# Summary: electron affinity, ionisation energy and minimum direct gap of sheets that contain sulfur

For 14 sheets that contain sulfur I computed the electron affinity, ionisation energy and minimum direct gap with LAK in VASP. The table gives the results. Before these calculations, the structures were relaxed with PBEsol.

| crystal | electron affinity (eV) | ionisation energy (eV) | minimum direct gap (eV) |
|---|---|---|---|
| ZrTiSn2S8 | 5.7 | 7.0 | 1.51 |
| GeSnSe2S2 | 5.4 | 6.4 | 1.16 |
| GeSnS4 | 5.3 | 6.9 | 1.83 |
| HgSbSeS2 | 4.6 | 6.1 | 1.59 |
| NbHgSeS2 | 4.5 | 6.3 | 1.78 |
| TaHgSeS2 | 4.4 | 6.4 | 2.13 |
| HgBiSeS2 | 4.1 | 5.2 | 1.31 |
| HgPSeS2 | 4.0 | 6.3 | 2.31 |
| Sb2S3 | 3.8 | 5.5 | 1.63 |
| In8Te2Se5S | 3.8 | 6.0 | 2.26 |
| Al8Te2Se5S | 3.5 | 5.8 | 2.32 |
| SnPHS3 | 3.5 | 6.0 | 2.72 |
| GeS | 2.9 | 4.7 | 1.99 |
| Sn2SeS | 2.8 | 4.2 | 1.50 |

The ionisation energy and the electron affinity tend to go together: a higher ionisation energy mostly comes with a larger electron affinity. Compared with HgBiSeS2, SnPHS3 has a higher ionisation energy (6.0 eV against 5.2 eV) and still an electron affinity that is smaller (3.5 eV against 4.1 eV). I find a further exception in HgSbSeS2 and TaHgSeS2. For HgSbSeS2 I get an ionisation energy of 6.1 eV and an electron affinity of 4.6 eV, whereas TaHgSeS2, with the higher ionisation energy of 6.4 eV, has an electron affinity of 4.4 eV, which is smaller. ZrTiSn2S8 has the largest electron affinity in the table (5.7 eV), and Sn2SeS has the smallest electron affinity (2.8 eV). GeSnSe2S2 and HgPSeS2 are almost equal in ionisation energy, at 6.4 eV and 6.3 eV. Their electron affinities, 5.4 eV and 4.0 eV, are clearly apart.